**Band gap and effective electron mass of crystals of space group Amm2**

Below are the band gap and effective electron mass of 6 crystals of space group Amm2. None of these numbers are measured. They come from r2SCAN calculations done in VASP. All structures used here come from an earlier relaxation with PBE.

```
crystal      band gap (eV)  electron mass (mₑ)
Ta3SbO10             3.424                1.11
GeSiO3               3.175                0.57
TaNbSbAsO10          2.956                1.12
Mg2Cd2Te3Se          1.622                0.16
GeSnO3               1.520                0.35
Si14GeSn             0.622                0.28
```

Of all the entries, Ta3SbO10 comes out with the largest band gap (3.424 eV) and Si14GeSn with the smallest (0.622 eV). Crystals with a larger band gap tend to have a larger effective electron mass as well, though this is a tendency rather than a strict rule. Ta3SbO10 goes against this. Its band gap is larger than that of TaNbSbAsO10 (3.424 eV against 2.956 eV), yet its effective electron mass is smaller (1.11 mₑ against 1.12 mₑ).